**Density and band gap of crystals with the rutile structure**

Listed here are 7 crystals with the rutile structure and their density and band gap, each value calculated by VASP with PBEsol.

```
crystal  density (g/cm³)  band gap (eV)
MgH2                 1.5           3.58
MgF2                 3.2           6.88
MnF2                 4.0           0.93
VO2                  4.8           0.00
CrO2                 5.0           0.00
SnO2                 6.8           0.88
PtS2                 7.9           0.00
```

Mean band gap: 0.29 eV for the 3 crystals that contain oxygen, 2.85 eV for the others. A larger band gap generally goes with a lower density here, though not in every case. One exception: the band gap of SnO2 is larger than that of VO2, 0.88 eV against 0.00 eV, yet its density, 6.8 g/cm³, is higher than 4.8 g/cm³.